**Calculated lattice parameter a, density, formation energy and density of states near the Fermi level across crystals of space group P3m1 that contain nitrogen**

The table below lists the lattice parameter a, density, formation energy and density of states near the Fermi level of 7 crystals of space group P3m1 that contain nitrogen, all calculated with PBEsol in ABINIT. These results do not show which of the crystals can be made, and some of them have only ever existed on paper.

```
crystal    a (Å)  density (g/cm³)  formation energy (eV/atom)  DOS within 0.2 eV of the Fermi level (states/eV per atom)
HfTi2CN2    3.08             8.47                       −1.62                                                       0.35
GaIn2Sb2N   4.12             6.01                        0.19                                                       0.20
Ga2AsN      3.57             5.70                       −0.11                                                       0.14
In3AsPN     3.98             5.64                        0.04                                                       0.12
Al2GaPN2    3.34             3.71                       −0.63                                                       0.10
Ga3AsPN     3.69             5.09                       −0.18                                                       0.08
AlGa2PN2    3.38             4.48                       −0.43                                                       0.07
```

Crystals with a higher density tend to have a higher density of states near the Fermi level as well, though there are exceptions. Exceptions exist. For Ga3AsPN, the density is 5.09 g/cm³ and the density of states near the Fermi level 0.08 states/eV per atom, for Al2GaPN2 they are 3.71 g/cm³ and 0.10 states/eV per atom, so the density of Ga3AsPN is higher while its density of states near the Fermi level is lower. Splitting the table, the 4 entries that contain phosphorus come out at a mean density of states near the Fermi level of 0.09 states/eV per atom, compared with 0.23 states/eV per atom for the remainder.